For 9 crystals that contain oxygen, the elastic constant C12, density and elastic constant C44 were calculated with MACE-MPA-0 using MACE 0.3.16, and the results are gathered in the following table.

| crystal | C12 (GPa) | density (g/cm³) | C44 (GPa) |
|---|---|---|---|
| YNbGe2O8 (I-4) | 154 | 5.71 | 52.35 |
| MgZnO2 (P-6m2) | 139 | 4.38 | 82.27 |
| BaSrOsO4 (I4mm) | 112 | 7.69 | 38.22 |
| MgNiO2 (Fd-3m) | 106 | 4.94 | 114.36 |
| SrPtTeO6 (P312) | 87 | 6.30 | 31.96 |
| LiSn2BiO6 (P4/mmm) | 76 | 6.81 | 51.39 |
| SrCaVO4 (I4mm) | 74 | 4.38 | 58.91 |
| K2NbBiO6 (Fm-3m) | 46 | 5.49 | 69.27 |
| WSeO6 (P4/mmm) | 22 | 5.47 | 55.16 |

On the whole, crystals with a higher elastic constant C44 tend to have a lower density, although the tendency is not without exceptions. MgNiO2 runs against this tendency: its elastic constant C44 of 114.36 GPa is higher than that of SrCaVO4 (58.91 GPa), yet its density, 4.94 g/cm³, is higher than the 4.38 g/cm³ found for SrCaVO4.